## The density and volume per atom of elemental crystals from calculation

The 10 elemental crystals in the table were treated with r2SCAN0 in the unnamed code, and their density and volume per atom are given as calculated.

\begin{tabular}{lrr}
\hline
crystal & density (g/cm³) & volume per atom (Å³) \\
\hline
Pb (fcc) & 11.3 & 30.3 \\
Se (P3\_121) & 4.8 & 27.3 \\
Br (Cmce) & 3.9 & 34.0 \\
Al (fcc) & 2.8 & 15.9 \\
Cs (bcc) & 1.8 & 122.5 \\
Cs (fcc) & 1.8 & 123.1 \\
Mg (hcp) & 1.8 & 22.8 \\
Na (hcp) & 1.0 & 37.8 \\
Na (bcc) & 1.0 & 39.3 \\
Li (fcc) & 0.5 & 21.4 \\
\hline
\end{tabular}

No crystal in the table exceeds Pb in density, at 11.3 g/cm³, and none falls below Li, at 0.5 g/cm³. No consistent trend links the density to the volume per atom here. Dividing the mean atomic mass in u by the volume per atom in Å³ and multiplying by 1.6605 yields the density in g/cm³.